# The elastic constant C44, elastic constant C13, elastic constant C11 and mean nearest-neighbour distance of crystals of space group P3_221

For 7 crystals of space group P3_221, the elastic constant C44, elastic constant C13, elastic constant C11 and mean nearest-neighbour distance were calculated with PBE+D3(BJ) using VASP 6.6.1, and the results are collected in the following table.

| crystal | C44 (GPa) | C13 (GPa) | C11 (GPa) | mean nearest-neighbour distance (Å) |
|---|---|---|---|---|
| HgS | 18.7 | 16 | 38.9 | 2.4099 |
| HgTe | 19.0 | 24 | 46.1 | 2.7558 |
| Se | 37.2 | 27 | 36.1 | 2.4447 |
| HgSe | 19.3 | 24 | 46.1 | 2.5636 |
| S | 11.8 | 11 | 14.0 | 2.0769 |
| SiO2 | 56.5 | 14 | 78.6 | 1.6235 |
| Te | 47.7 | 33 | 54.7 | 2.9171 |

The mean nearest-neighbour distance spans from 1.6235 Å for SiO2 up to 2.9171 Å for Te. In most cases, a crystal with a larger mean nearest-neighbour distance also has a higher elastic constant C13. Compared with Se, HgTe has the larger mean nearest-neighbour distance (2.7558 Å against 2.4447 Å). Even so, its elastic constant C13 is lower: 24 GPa against 27 GPa. For HgS, the mean nearest-neighbour distance is 2.4099 Å and the elastic constant C13 is 16 GPa. For Se, the mean nearest-neighbour distance is nearly the same at 2.4447 Å, while the elastic constant C13 is clearly different at 27 GPa. Each step of the series HgS 2.4099 Å, HgSe 2.5636 Å, HgTe 2.7558 Å, in which one element is exchanged for the next heavier member of its group, brings a rise in mean nearest-neighbour distance.